### The density and band gap of crystals that contain rubidium, as calculated

All values in the table come from PBE calculations in the unnamed code, and they cover the density and band gap of 12 crystals that contain rubidium.

| crystal | structure | density (g/cm³) | band gap (eV) |
|---|---|---|---|
| RbBH4 | F-43m | 1.914 | 6.105 |
| Rb2SnCl6 | Fm-3m | 2.928 | 2.526 |
| Cs2RbCl3 | I4/mmm | 3.000 | 4.792 |
| Rb2Se | antifluorite | 3.104 | 1.789 |
| Rb2HfCl6 | Fm-3m | 3.275 | 4.165 |
| Rb2TaCl6 | Fm-3m | 3.419 | 0.000 |
| RbBr | CsCl type | 3.715 | 3.917 |
| Rb2RuF6 | P-3m1 | 4.038 | 0.000 |
| Rb3Bi | Fm-3m | 4.042 | 0.000 |
| Rb4Ni3Pd3S8 | C2 | 4.073 | 0.912 |
| RbYAg8 | C2/m | 7.367 | 0.000 |
| RbLuAg8Sb4 | C2/m | 8.158 | 0.000 |

Looking at density, RbLuAg8Sb4 comes out highest at 8.158 g/cm³ and RbBH4 lowest at 1.914 g/cm³. Crystals with a larger band gap mostly have a lower density, though not in every case. Rb4Ni3Pd3S8 doesn't follow this. Its band gap is larger than that of Rb2TaCl6 (0.912 eV against 0.000 eV), yet its density, 4.073 g/cm³, is higher than the 3.419 g/cm³ of Rb2TaCl6. Comparing Rb2HfCl6 with Rb2SnCl6 also breaks the pattern. With 4.165 eV, Rb2HfCl6 has the larger band gap of the two (against 2.526 eV for Rb2SnCl6), while its density of 3.275 g/cm³ is higher than the 2.928 g/cm³ of Rb2SnCl6.

Keep in mind that PBE tends to give band gaps smaller than those measured.